### Calculated band gap and ionisation energy for films with (110) faces

This record gives calculated band gap and ionisation energy for 7 films with (110) faces. The calculations were run in Quantum ESPRESSO 7.5 with PBE.

```
crystal,crystal structure,film,band gap (eV),ionisation energy (eV)
PbSe(110),rock salt,17.6 Å,0.83,4.7
Sc4InN5(110),I4/mmm,4.6 Å,1.01,3.7
SiGeSn2(110),C2/m,"6.1 Å, H-capped",1.56,5.1
SiC(110),zinc blende,"13.9 Å, H-capped",1.69,5.1
TlI(110),rock salt,15.1 Å,2.45,5.4
Pb2ClOF(110),Cmme,5.3 Å,3.00,5.5
CsRbClF(110),P4mm,12.6 Å,4.62,5.8
```

As a rule, where the ionisation energy was higher, the band gap was larger too. Against the tendency, PbSe(110) shows a higher ionisation energy than Sc4InN5(110) (4.7 eV vs. 3.7 eV), while its band gap is smaller (0.83 eV vs. 1.01 eV).